We report here the band gaps of 12 crystals of space group R-3m that contain oxygen, as calculated at the rSCAN level in VASP 6.6.1. The structures were not relaxed in this step but had already been optimised with PBE. The mean atomic mass given in the table is derived from the composition alone and is not a result of the calculations.

| crystal | mean atomic mass (u) | band gap (eV) |
|---|---|---|
| NaCrO2 | 26.75 | 2.429 |
| Mg4ZnO5 | 24.26 | 3.936 |
| Mg4CdO5 | 28.96 | 2.826 |
| BeCu4O6 | 32.65 | 0.000 |
| NiO | 37.35 | 2.223 |
| BeAu4O6 | 81.17 | 0.562 |
| NaAlO2 | 20.49 | 2.140 |
| AlCuO2 | 30.63 | 2.099 |
| InCuO2 | 52.59 | 0.504 |
| Mg8ZnCdO10 | 26.61 | 2.710 |
| MgZnO2 | 30.42 | 3.082 |
| AlAgO2 | 41.71 | 1.782 |

At 3.936 eV, the band gap of Mg4ZnO5 is the largest in the set. The smallest value, 0.000 eV, belongs to BeCu4O6. A larger band gap is, on the whole, accompanied by a lower mean atomic mass. The comparison of MgZnO2 with NaAlO2 runs counter to this trend. Although MgZnO2 has the larger band gap of the two (3.082 eV against 2.140 eV), its mean atomic mass is higher (30.42 u against 20.49 u). Separating the table into the 4 crystals that contain magnesium and the others gives mean band gaps of 3.139 eV and 1.467 eV respectively.